# Computed density, density of states near the Fermi level and minimum optical phonon frequency of crystals of three elements

Here are 7 crystals of three elements with their density, density of states near the Fermi level and minimum optical phonon frequency, calculated with PBE using the unnamed plane-wave code.

```
crystal    structure  density (g/cm³)  DOS within 0.2 eV of the Fermi level (states/eV per atom)  min. optical phonon at Γ (cm⁻¹)
Al2NiB6         R-3m              3.9                                                       0.30                           −98.34
CuAg5Sn2        Immm              8.7                                                       0.33                            36.70
Ga2SbN           R3m              5.7                                                       0.31                            59.02
Li3Ag3Sn2       Pmm2              6.6                                                       0.27                            70.52
NbWMo2          Cmm2             11.9                                                       0.48                           100.33
Nb2CuPt       P4/mmm             11.4                                                       1.10                           100.38
TiAlRh2       P4/mmm              8.1                                                       0.84                           105.89
```

There is a tendency for a higher density to come with a higher density of states near the Fermi level. Against this, CuAg5Sn2 has a higher density than TiAlRh2 (8.7 g/cm³ against 8.1 g/cm³), while its density of states near the Fermi level is lower: 0.33 states/eV per atom against 0.84 states/eV per atom. Of all the crystals here, NbWMo2 has the highest density (11.9 g/cm³) and Al2NiB6 the lowest (3.9 g/cm³).

About the phonon table: frequencies shown with a minus sign are imaginary, so the structure they belong to is not stable as given.